Computed maximum atomic spin moment and band gap on the k-point mesh of crystals that contain oxygen

The table below lists maximum atomic spin moment and band gap on the k-point mesh for 10 crystals that contain oxygen. These are calculated values, obtained with r2SCAN using VASP 6.6.1. All structures used here come from an earlier relaxation with PBE+U. A gap below 0.1 eV counts as zero. Keep in mind that the average atomic mass is simply worked out from the formula and involves no calculation of the crystal.

```
crystal              mean atomic mass (u)  max. spin moment of an atom (μB)  gap on the k-point mesh (eV)
Mg2V3FeO8 (C2/m)                       28                              4.05                           0.0
K2Ta4V2O13 (C2/m)                      53                              2.50                           0.4
Fe2BO4 (Pnma)                          27                              3.98                           0.0
Fe3Pb2O5 (P2/m)                        66                              3.59                           1.4
Li4Cr3Ni3O12 (F222)                    25                              2.58                           0.0
Ni9Cu3O16 (P-4m2)                      35                              1.75                           0.0
LiCrSi2O6 (C2/c)                       21                              2.88                           2.7
Cr3AlB6O15 (R3)                        20                              2.87                           3.0
Ba2InNiO5 (Fmmm)                       59                              1.52                           0.0
VMnHgO4 (Cmcm)                         53                              4.51                           0.2
```

If you take only the 3 crystals that contain chromium, their mean band gap on the k-point mesh is 1.9 eV. For the others it is 0.3 eV. I could not see any consistent connection between the band gaps on the k-point mesh and the mean atomic masses in this set.